We calculated mean nearest-neighbour distance, work function and density of states near the Fermi level for 9 films with (0001) faces that contain copper with PBEsol, using GPAW 26.7.0. The table gives the results.

```
crystal	crystal structure	film	mean nearest-neighbour distance (Å)	work function (eV)	DOS within 0.2 eV of the Fermi level (states/eV per atom)
HfCu2P2(0001)	P-3m1	18.3 Å	2.33	4.6	0.15
ZrCu2P2(0001)	P-3m1	6.1 Å	2.30	4.4	0.19
Cu2Ir(0001)	–	13 Å, Ir at the surface	2.55	5.8	0.76
Cu2Ag(0001)	–	7 Å, Cu at the surface	2.66	4.6	0.35
Al2Cu2Ir(0001)	–	10 Å, Ir at the surface	2.42	4.8	0.58
Co3Cu2(0001)	–	10 Å, Cu at the surface	2.44	5.1	0.81
Cu(0001)	hcp	8.2 Å	2.52	4.9	0.36
GaCu6Sn(0001)	–	8 Å, Ga at the surface	2.58	4.8	0.44
CoCu(0001)	–	8 Å, Cu at the surface	2.42	5.1	0.53
```

Co3Cu2(0001) has the highest density of states near the Fermi level in the table, 0.81 states/eV per atom. The lowest density of states near the Fermi level, 0.15 states/eV per atom, belongs to HfCu2P2(0001). A higher density of states near the Fermi level generally goes with a larger work function in this set. An exception: the density of states near the Fermi level of Al2Cu2Ir(0001) is higher than that of Cu(0001) (0.58 states/eV per atom against 0.36 states/eV per atom), whereas its work function is smaller (4.8 eV against 4.9 eV).